### Films that contain aluminium: ionisation energy, band gap and electron affinity

Logged here are 10 films that contain aluminium with their ionisation energy, band gap and electron affinity, computed at the PBE+D3(BJ) level using VASP 6.6.1. The crystal structures had been relaxed beforehand with PBE.

```
crystal            crystal structure    film  ionisation energy (eV)  band gap (eV)  electron affinity (eV)
Al4AsP3(11-20)                   R3m   5.9 Å                   5.493           0.39                     5.1
AlIn2SbAs2(11-20)               P3m1   6.6 Å                   5.000           0.51                     4.5
Al2GaAs3(100)                   Imm2  10.2 Å                   5.190           0.84                     4.4
InAlN2(100)                   Pna2_1  14.4 Å                   5.235           0.92                     4.3
AlGa2SbAs2(100)                I-4m2   4.2 Å                   4.953           1.02                     3.9
AlInO3(001)                     C2/m   5.9 Å                   6.435           1.03                     5.4
Al2AsP(11-20)                   P3m1   5.9 Å                   5.554           1.10                     4.5
Al2InP3(100)                  Cmc2_1   6.0 Å                   5.822           1.34                     4.5
Al2Ga2InAs5(010)                  Cm   4.1 Å                   5.365           1.72                     3.6
AlN(10-10)                  P6_3/mmc  11.5 Å                   4.671           1.76                     2.9
```

Of the crystals listed, AlInO3(001) has the highest ionisation energy, at 6.435 eV, whilst AlN(10-10) has the lowest, at 4.671 eV. There is a general tendency in the table for a larger electron affinity to go with a higher ionisation energy, although it does not hold for every pair. AlIn2SbAs2(11-20) goes against this: its electron affinity is larger than that of Al2Ga2InAs5(010) (4.5 eV against 3.6 eV), yet its ionisation energy is lower (5.000 eV against 5.365 eV). Likewise for Al4AsP3(11-20) and Al2InP3(100), where Al4AsP3(11-20) has the larger electron affinity of the two at 5.1 eV (against 4.5 eV for Al2InP3(100)) but an ionisation energy of 5.493 eV, which is lower than the 5.822 eV found for Al2InP3(100).